For this exercise we calculated the formation energy and maximum atomic spin moment of 8 crystals of space group P-4m2 that contain oxygen with PBEsol, using SIESTA, and collected the results in the table. Keep in mind that these calculations say nothing about whether every one of these crystals can actually be made. Some are known only from calculations.

| crystal | formation energy (eV/atom) | max. spin moment of an atom (μB) |
|---|---|---|
| LiNiO2 | −1.11 | 0.400 |
| Y2Co2S3O3 | −1.66 | 0.451 |
| TiNbO4 | −2.86 | 0.460 |
| Hf3VO8 | −3.28 | 1.085 |
| Y2Fe2S3O3 | −1.74 | 1.874 |
| Y2Cr2S3O3 | −1.97 | 2.603 |
| Y2Mn2S3O3 | −1.91 | 3.161 |
| Mn2SeO | −0.95 | 3.751 |

Sorting the crystals by maximum atomic spin moment does not bring any order into the formation energy. Of the crystals in the table, Mn2SeO has the largest maximum atomic spin moment, 3.751 μB, and LiNiO2 has the smallest, 0.400 μB.